**The ionisation energy, mean nearest-neighbour distance, band gap and surface energy of films with (110) faces that contain phosphorus**

The following table gives the ionisation energy, mean nearest-neighbour distance, band gap and surface energy of 13 films with (110) faces that contain phosphorus. Every value in it was calculated with PBEsol in Quantum ESPRESSO 7.5.

```
crystal       crystal structure    film  ionisation energy (eV)  mean nearest-neighbour distance (Å)  band gap (eV)  surface energy (J/m²)
BaLi4P2(110)           I4_1/amd   8.2 Å                    3.37                                 2.44          0.212                   0.79
BP(110)             zinc blende  16.0 Å                    5.48                                 1.94          0.280                   2.22
GaP(110)            zinc blende   5.8 Å                    5.39                                 2.34          0.302                   0.94
SrCaPCl(110)             P4/mmm  15.2 Å                    3.32                                 2.85          0.476                   0.34
SrCaPBr(110)             P4/mmm   6.1 Å                    3.57                                 2.92          0.898                   0.33
ZnSnP2(110)               I-42d   4.0 Å                    5.39                                 2.35          1.108                   0.67
AlP(110)            zinc blende  11.6 Å                    5.73                                 2.34          1.139                   1.00
GaInP2(110)               I-42d   8.0 Å                    5.30                                 2.38          1.231                   0.76
InP(110)            zinc blende   8.3 Å                    5.23                                 2.52          1.262                   0.68
Al2AsP(110)              Pmn2_1   6.8 Å                    5.58                                 2.34          1.619                   0.77
ScPO4(110)             I4_1/amd   4.7 Å                    7.85                                 1.64          4.208                   0.87
Mg2P2O7(110)               C2/m   5.0 Å                    7.32                                 1.63          4.616                   0.64
AlPO4(110)               C222_1   5.1 Å                    8.46                                 1.58          5.724                   0.56
```

If I compare two crystals from the table, the one with the higher ionisation energy more often than not has the larger band gap. Not every pair fits. For BP(110) and InP(110) the ionisation energy is 5.48 eV and 5.23 eV, the band gap 0.280 eV and 1.262 eV, so BP(110) has the smaller band gap in spite of its higher ionisation energy. The 3 crystals that contain oxygen have a mean band gap of 4.849 eV, the others one of 0.853 eV. If we sort the table by band gap, BaLi4P2(110) comes at one end with 0.212 eV and AlPO4(110) at the other with 5.724 eV.